# Table of density of states near the Fermi level and Fermi velocity for crystals of space group P4mm

This table contains calculated values of density of states near the Fermi level and Fermi velocity for 10 crystals of space group P4mm. The calculations used WC and were carried out in FLEUR MaX-R8.1. The geometries are those obtained from an earlier relaxation with PBEsol. The mean atomic mass is not a calculated result. It follows directly from the chemical formula.

| crystal | DOS within 0.2 eV of the Fermi level (states/eV per atom) | mean Fermi velocity (×10⁵ m/s) | mean atomic mass (u) |
|---|---|---|---|
| MnFeNiPt | 1.3 | 2.230 | 91 |
| TiAlNiIr | 0.8 | 3.392 | 81 |
| MnFeCoPd | 0.8 | 2.912 | 69 |
| ZnFeCuMo | 0.6 | 3.458 | 70 |
| Ti2CuAg | 0.6 | 3.872 | 67 |
| Ti2CuAu | 0.6 | 3.915 | 89 |
| NiCu2Ag | 0.5 | 5.100 | 73 |
| MgZrInRu | 0.5 | 4.154 | 83 |
| NiPdSiGe | 0.3 | 6.557 | 66 |
| NiPtSi2 | 0.2 | 5.772 | 77 |

Of all entries, NiPdSiGe has the highest Fermi velocity, 6.557 ×10⁵ m/s, and MnFeNiPt the lowest, 2.230 ×10⁵ m/s. In general, where the Fermi velocity is higher, the density of states near the Fermi level is lower. NiPdSiGe and NiPtSi2 deviate from this tendency. NiPdSiGe has the higher Fermi velocity of the two (6.557 ×10⁵ m/s against 5.772 ×10⁵ m/s), yet its density of states near the Fermi level is higher than that of NiPtSi2 (0.3 states/eV per atom against 0.2 states/eV per atom). Splitting the table into the 3 crystals that contain iron and the remainder gives mean Fermi velocities of 2.867 ×10⁵ m/s and 4.680 ×10⁵ m/s, respectively.